## Calculated Young's modulus, minimum optical phonon frequency and mean nearest-neighbour distance of crystals of space group P6_3/mmc

We calculated the Young's modulus, minimum optical phonon frequency and mean nearest-neighbour distance of 9 crystals of space group P6_3/mmc with PET-OMat-S in UPET. The table collects the results.

| crystal | Young's modulus (GPa) | min. optical phonon at Γ (cm⁻¹) | mean nearest-neighbour distance (Å) |
|---|---|---|---|
| HfCuSn | 135.69 | −89.9 | 2.7488 |
| Na3P | 35.85 | 84.1 | 2.8896 |
| Na3As | 31.05 | 56.6 | 2.9662 |
| Na9Si4 | 25.46 | 19.7 | 2.8591 |
| Na3Sb | 27.34 | 41.4 | 3.1402 |
| Na3Bi | 24.15 | 30.3 | 3.2083 |
| Mn2Mo | 251.12 | 101.9 | 2.4451 |
| NbW2C3 | 198.90 | 75.0 | 2.1090 |
| YGaAu | 106.25 | −35.6 | 2.8004 |

The Young's modulus is highest for Mn2Mo (251.12 GPa) and lowest for Na3Bi (24.15 GPa). As a tendency, a lower Young's modulus is found together with a larger mean nearest-neighbour distance. Compared with Na9Si4, Na3As has the larger mean nearest-neighbour distance (2.9662 Å against 2.8591 Å), yet its Young's modulus is higher, at 31.05 GPa against 25.46 GPa. Where a frequency is negative, it stands for an imaginary mode, and the structure is then not stable in this form.